**Debye temperature, formation energy and Poisson's ratio of crystals that contain phosphorus: calculated values**

The values in the table are the Debye temperature, formation energy and Poisson's ratio of 11 crystals that contain phosphorus, each calculated with SevenNet-l3i5 in SevenNet.

```
crystal        structure  elastic Debye temperature (K)  formation energy (eV/atom)  Poisson's ratio
Ti2PBr             P-6m2                          495.3                     -0.8683             0.11
Ta2NbP3            P-62m                          471.0                     -0.9780             0.25
Sr3Si2P4            C2/c                          314.9                     -0.8939             0.27
In3AsP2             P3m1                          269.5                     -0.2252             0.27
AlB5P6                Cm                          769.6                     -0.3829             0.28
Al2In4As3P3         P3m1                          291.5                     -0.3136             0.28
Ga2In4As5P            Cm                          249.0                     -0.2665             0.29
Ga4In2Sb3As2P         Pm                          224.1                     -0.2056             0.29
Al4As3P               Cm                          370.0                     -0.5299             0.30
MnFeCo2P2         Pmn2_1                          427.7                     -0.6070             0.30
MoP2                C2/m                          437.8                     -0.5880             0.34
```

The highest formation energy belonged to Ga4In2Sb3As2P (-0.2056 eV/atom), the lowest to Ta2NbP3 (-0.9780 eV/atom). The Debye temperature and the formation energy tended to move in opposite directions in this table. Not every pair followed this tendency. AlB5P6 had the higher Debye temperature (769.6 K against 314.9 K for Sr3Si2P4), yet its formation energy was higher: -0.3829 eV/atom against -0.8939 eV/atom. Averaged over the 4 crystals that contain indium, the formation energy came to -0.2527 eV/atom. For the others it was -0.6926 eV/atom.